For 11 crystals that contain magnesium, we calculated bulk modulus, minimum direct gap and Young's modulus with r2SCAN+D4, using VASP. The results are given in the following table. Note on the table: the mean atomic mass follows from the formula and is not an output of the calculations.

```
crystal     structure  bulk modulus (GPa)  mean atomic mass (u)  minimum direct gap (eV)  Young's modulus (GPa)
MgTe      zinc blende                38.8                    76                    3.155                  36.42
MgCl2            R-3m                22.1                    32                    6.474                  32.88
Mg4Te3Se         P3m1                41.1                    70                    2.656                  37.83
MgSe      zinc blende                51.3                    52                    3.383                  47.66
MgHgSe2          P3m1                51.0                    96                    0.691                  40.32
MgO       zinc blende               130.7                    20                    4.387                 137.83
MgS       zinc blende                62.3                    28                    4.206                  56.99
MgCl2           P-4m2                15.2                    32                    5.770                  19.81
MgI2             R-3m                15.9                    93                    4.301                  23.75
MgCl2       CdI2 type                23.3                    32                    6.458                  35.65
MgHgTe2          P3m1                40.0                   120                    0.642                  35.31
```

There is a general tendency for the Young's modulus to be higher in crystals whose bulk modulus is higher. Not every pair follows the rule. For MgHgTe2 the bulk modulus is 40.0 GPa and for MgTe it is 38.8 GPa, yet the Young's modulus of MgHgTe2 (35.31 GPa) is lower than that of MgTe (36.42 GPa).

The mean bulk modulus is 53.9 GPa for the crystals outside the group of 3 that contain chlorine, and 20.2 GPa within that group. Each step down the group in the series MgO 130.7 GPa, MgS 62.3 GPa, MgSe 51.3 GPa, MgTe 38.8 GPa brings a lower value of the bulk modulus. The highest bulk modulus in the table belongs to MgO, at 130.7 GPa, and the lowest to MgCl2 (P-4m2), at 15.2 GPa.